Table of volume per atom and maximum zone-centre phonon frequency without LO shift for crystals of space group P4/mmm

I have now computed volume per atom and maximum zone-centre phonon frequency without LO shift for 8 crystals of space group P4/mmm with SevenNet-l3i5, running SevenNet 0.13.0, and the results are collected in the following table. The mean atomic mass in the table is not a calculated result. It follows directly from the formula of each crystal.

| crystal | mean atomic mass (u) | volume per atom (Å³) | max. phonon at Γ, no LO shift (cm⁻¹) |
|---|---|---|---|
| Ca2ZrHfO6 | 44.59 | 14.12 | 839.15 |
| Ni5SiAs | 56.64 | 12.02 | 291.52 |
| MnNi | 56.82 | 12.42 | 222.70 |
| MnFeNi6 | 57.87 | 11.08 | 281.86 |
| BaZr2PbO6 | 62.30 | 15.18 | 704.63 |
| Zr2HfPb3O9 | 75.10 | 14.73 | 718.41 |
| Al2PtRh | 87.99 | 14.17 | 381.50 |
| InAuAs2 | 115.41 | 21.37 | 159.60 |

Of the crystals in the table, InAuAs2 has the largest volume per atom (21.37 Å³) and MnFeNi6 the smallest volume per atom (11.08 Å³). As far as I can see, the mean atomic mass tends to follow the volume per atom: where the volume per atom is larger, the mean atomic mass is usually higher too. The trend does not hold for Ca2ZrHfO6 and MnFeNi6. Although the volume per atom of Ca2ZrHfO6 is larger (14.12 Å³ compared with 11.08 Å³), its mean atomic mass of 44.59 u is lower than the 57.87 u of MnFeNi6. I also found BaZr2PbO6 and Al2PtRh to go against the trend. The volume per atom of BaZr2PbO6 is larger, at 15.18 Å³ compared with 14.17 Å³ for Al2PtRh, but its mean atomic mass is lower, at 62.30 u against 87.99 u. I split the table: the mean volume per atom is 11.84 Å³ for the 3 crystals that contain nickel and 15.91 Å³ for the remaining ones. Some of these crystals exist only on paper, and calculations of this kind cannot show whether each of them can be made.